This file holds volume per atom, minimum optical phonon frequency and bulk modulus for 11 crystals of four elements. The values come from PET-OMat-S calculations run in UPET 0.3.1.

\begin{tabular}{lrrrr}
\hline
crystal & structure & volume per atom (Å³) & min. optical phonon at Γ (cm⁻¹) & bulk modulus (GPa) \\
\hline
Ga2InSbAs2 & I-4m2 & 27.79 & 54.13 & 49.42 \\
VGaSnC & P3m1 & 17.29 & 69.03 & 89.64 \\
YSc4Al2N7 & Cm & 11.39 & 137.48 & 150.44 \\
Mg2ZrHfS6 & R3 & 21.19 & 75.01 & 72.46 \\
ZnHgSeS & P4/mmm & 20.76 & -128.92 & 61.95 \\
TiTaMo2Si4 & Pmm2 & 15.21 & 56.29 & 172.71 \\
Ba2NbAlO6 & P4/mmm & 13.33 & 106.45 & 150.56 \\
NiCuRh2F12 & P-1 & 12.47 & 90.80 & 37.40 \\
MgZnHgTe3 & P3m1 & 33.63 & 25.45 & 36.42 \\
Ni2PdRu2Si10 & R3m & 14.68 & 41.40 & 144.76 \\
LuFeCoO4 & R3m & 12.42 & 84.22 & 150.46 \\
\hline
\end{tabular}

The largest volume per atom belongs to MgZnHgTe3 (33.63 Å³). The smallest volume per atom belongs to YSc4Al2N7 (11.39 Å³). Crystals with a larger volume per atom mostly have a lower minimum optical phonon frequency. There are exceptions. Mg2ZrHfS6 is an exception. Its volume per atom is larger than that of Ni2PdRu2Si10 (21.19 Å³ against 14.68 Å³). Yet its minimum optical phonon frequency is higher: 75.01 cm⁻¹ against 41.40 cm⁻¹. Likewise, Ga2InSbAs2 has a larger volume per atom than ZnHgSeS, 27.79 Å³ against 20.76 Å³, but a higher minimum optical phonon frequency, 54.13 cm⁻¹ against -128.92 cm⁻¹. Read negative phonon frequencies as imaginary ones. They mean that the structure is not stable in the form listed.